# Computed transverse speed of sound, Young's modulus and bulk modulus for crystals that contain potassium

We calculate transverse speed of sound, Young's modulus and bulk modulus for 17 crystals that contain potassium with PBEsol, running GPAW 26.7.0, and list the results below.

<table>
<tr><th>crystal</th><th>transverse speed of sound (km/s)</th><th>Young's modulus (GPa)</th><th>bulk modulus (GPa)</th></tr>
<tr><td>K4ZnAs2 (R-3m)</td><td>1.797</td><td>20.9</td><td>16.97</td></tr>
<tr><td>K2Se (antifluorite)</td><td>1.920</td><td>22.7</td><td>17.90</td></tr>
<tr><td>KNaH2 (P4/mmm)</td><td>3.103</td><td>34.0</td><td>18.64</td></tr>
<tr><td>KCdBi (P4/nmm)</td><td>1.326</td><td>27.6</td><td>21.85</td></tr>
<tr><td>K2PtF4 (P4/mmm)</td><td>1.634</td><td>31.2</td><td>23.08</td></tr>
<tr><td>K2AuAs (Cmcm)</td><td>1.480</td><td>28.6</td><td>23.23</td></tr>
<tr><td>KLiZnTe2 (I-4m2)</td><td>1.591</td><td>28.9</td><td>23.66</td></tr>
<tr><td>KMgSb (P4/nmm)</td><td>2.165</td><td>38.5</td><td>24.91</td></tr>
<tr><td>CsKMgSe2 (P-4m2)</td><td>1.585</td><td>23.7</td><td>25.38</td></tr>
<tr><td>CsKCdSe2 (P-4m2)</td><td>1.416</td><td>23.3</td><td>26.46</td></tr>
<tr><td>KLaTe2 (R-3m)</td><td>1.799</td><td>39.0</td><td>26.94</td></tr>
<tr><td>KAlSi (half-Heusler)</td><td>2.743</td><td>42.0</td><td>38.18</td></tr>
<tr><td>K2CuAsCl6 (Fm-3m)</td><td>2.240</td><td>39.9</td><td>39.98</td></tr>
<tr><td>K2SrC2O6 (R-3m)</td><td>2.620</td><td>52.6</td><td>46.57</td></tr>
<tr><td>KYS2 (R-3m)</td><td>3.081</td><td>75.1</td><td>47.51</td></tr>
<tr><td>KMnF3 (cubic perovskite)</td><td>2.862</td><td>73.6</td><td>70.83</td></tr>
<tr><td>KMgF3 (cubic perovskite)</td><td>3.876</td><td>116.8</td><td>73.46</td></tr>
</table>

For the transverse speed of sound, KMgF3 leads the table with 3.876 km/s, and KCdBi comes last with 1.326 km/s. We see a general tendency for a higher transverse speed of sound to go with a higher Young's modulus. Compare K4ZnAs2 with KCdBi: the transverse speed of sound of K4ZnAs2 is higher (1.797 km/s against 1.326 km/s), and still its Young's modulus is lower, at 20.9 GPa against 27.6 GPa. Likewise, the comparison of K2Se with K2AuAs runs against the tendency. K2Se has the higher transverse speed of sound, 1.920 km/s compared with 1.480 km/s, but its Young's modulus of 22.7 GPa is lower than the 28.6 GPa we compute for K2AuAs. Among these crystals, 3 contain fluorine. Their transverse speed of sound averages 2.791 km/s, while the rest average 2.062 km/s. KNaH2 matches KYS2 closely in transverse speed of sound (3.103 km/s against 3.081 km/s) but not in Young's modulus, where it has 34.0 GPa against 75.1 GPa.